### Data on crystals that contain cobalt: net spin moments per atom

Calculations with LDA in Quantum ESPRESSO provided the net spin moments per atom for the 16 crystals that contain cobalt in the following table. With PBE, the crystal structures had been relaxed prior to the calculations reported here. The mean atomic mass is not a result of the calculations but follows directly from the formula.

```
crystal     structure  net moment per atom (μB)  mean atomic mass (u)
Co3O4           Fd-3m                      0.00                    34
TiNb3Co8        P-4m2                      0.04                    67
Al2Co       CdI2 type                      0.13                    38
CoIrW3Mo3          R3                      0.16                   136
KCo2Hg9        P6/mmm                      0.20                   164
CoIrMo6          Pm-3                      0.20                   103
Mg4CoO5          Immm                      0.30                    24
Mg2Zn2CoO5       Imm2                      0.30                    32
TiCo4W          P-6m2                      0.30                    78
Co2Cu2Ag          R3m                      0.67                    71
CoSbO3           P4mm                      0.80                    46
Co2SiO4        spinel                      0.86                    30
Co2NiPdPt2       C2/m                      0.94                   112
AlCo2O4        spinel                      0.99                    30
Co2Cu          I4/mmm                      1.05                    60
FeCo2Ge       Heusler                      1.33                    62
```

For net spin moment per atom, the extremes are FeCo2Ge with 1.33 μB and Co3O4 with 0.00 μB. Between mean atomic mass and net spin moment per atom, the table shows no evident trend.